We ran PET-OMat-S calculations in UPET for 13 crystals that contain indium and report their Poisson's ratio, shear modulus and transverse speed of sound in the following table.

\begin{tabular}{lrrr}
\hline
crystal & Poisson's ratio & shear modulus (GPa) & transverse speed of sound (km/s) \\
\hline
Al2InN3 (Cmc2\_1) & 0.25 & 100.36 & 4.572 \\
InNi3 (I4/mmm) & 0.35 & 52.54 & 2.376 \\
InBP2 (R3m) & 0.27 & 44.03 & 3.218 \\
Al5Ga2InAs2P6 (P1) & 0.26 & 41.63 & 3.501 \\
ScInC3N6 (Cm) & 0.24 & 36.58 & 3.228 \\
AlIn6As2P5 (R3m) & 0.28 & 30.42 & 2.579 \\
In2FeS4 (spinel) & 0.31 & 29.94 & 2.573 \\
AlGaIn2SbAs3 (Pmm2) & 0.27 & 28.35 & 2.385 \\
Al2InSb2As (I-4m2) & 0.28 & 25.83 & 2.385 \\
ZnInCdCuS4 (I-4) & 0.32 & 25.15 & 2.363 \\
Al5In3Au4 (P-42m) & 0.36 & 24.17 & 1.688 \\
InCu2Ag (P-3m1) & 0.39 & 19.09 & 1.477 \\
In4AuSb5 (R3m) & 0.39 & 9.26 & 1.243 \\
\hline
\end{tabular}

As a rule, the transverse speed of sound tends to be higher where the shear modulus is higher. An example that does not fit is InNi3, whose shear modulus (52.54 GPa) is higher than that of AlIn6As2P5 (30.42 GPa), although its transverse speed of sound (2.376 km/s) is lower than that of AlIn6As2P5 (2.579 km/s). The shear modulus ranges from 9.26 GPa for In4AuSb5 to 100.36 GPa for Al2InN3.